## The density of states near the Fermi level and work function of films that contain nickel from calculation

The following table reports calculated values of the density of states near the Fermi level and work function for 15 films that contain nickel, obtained at the PBE level in VASP. Before these calculations, all structures were relaxed using PBEsol.

```
crystal	crystal structure	film	DOS within 0.2 eV of the Fermi level (states/eV per atom)	work function (eV)
LiNiSO(11-20)	P3m1	4.5 Å	0.661	5.05
FeNi(101)	P4/mmm	10.1 Å	0.869	4.94
NiSe(11-20)	R3m	4.9 Å	0.730	4.84
AlNiCuRh(110)	Pmm2	6.4 Å	0.870	4.82
AlNiCu2(110)	F-43m	6.0 Å	0.492	4.81
Fe3Ni3Ge2(111)	–	8 Å, Ni at the surface	1.071	4.72
NiPtSiGe(010)	Pmc2_1	5.9 Å	0.620	4.68
NiIrGe2(010)	P2_1/m	7.2 Å	0.559	4.66
CoNiSiGe(001)	P2_1	4.5 Å	0.623	4.58
NiCuRu2(11-20)	R-3m	7.8 Å	1.507	4.49
TaNiSi(110)	half-Heusler	4.0 Å	1.463	4.43
TlFeNiS2(100)	I-4m2	5.5 Å	0.514	4.30
Al2Ni(11-20)	CdI2 type	7.0 Å	0.574	4.25
YNi2Si2(100)	I4/mmm	3.9 Å	0.780	4.25
MgNi(110)	CsCl type	10.6 Å	0.514	4.02
```

No consistent connection between the work function and the density of states near the Fermi level emerges from these data. MgNi(110) has the smallest work function in the table, 4.02 eV, whereas that of LiNiSO(11-20), 5.05 eV, is the largest. A similar work function does not guarantee a similar density of states near the Fermi level: Fe3Ni3Ge2(111) and NiPtSiGe(010), with 4.72 eV and 4.68 eV, have densities of states near the Fermi level of 1.071 states/eV per atom and 0.620 states/eV per atom.